This table holds calculated lattice parameter b, lattice parameter a, minimum direct gap and density for 6 crystals of space group C222_1 that contain oxygen. The method was PBE, and the program was Quantum ESPRESSO.

\begin{tabular}{lrrrr}
\hline
crystal & b (Å) & a (Å) & minimum direct gap (eV) & density (g/cm³) \\
\hline
Li2AlGaO4 & 7.53 & 7.459 & 3.862 & 3.25 \\
SnSiO4 & 7.43 & 7.422 & 2.975 & 3.36 \\
SiGeO4 & 7.18 & 7.173 & 4.243 & 2.99 \\
GaPO4 & 7.13 & 7.100 & 4.423 & 3.07 \\
SiCO4 & 6.34 & 6.338 & 6.410 & 2.73 \\
SiO2 & 8.90 & 5.033 & 5.572 & 2.13 \\
\hline
\end{tabular}

Lattice parameter a ranges from 5.033 Å for SiO2 to 7.459 Å for Li2AlGaO4. Where the minimum direct gap is larger, the lattice parameter a is mostly smaller. An exception is Li2AlGaO4. Its minimum direct gap, 3.862 eV, is larger than that of SnSiO4, 2.975 eV, but its lattice parameter a, 7.459 Å, is larger than the 7.422 Å of SnSiO4.

PBE usually overestimates volumes slightly and therefore underestimates densities slightly.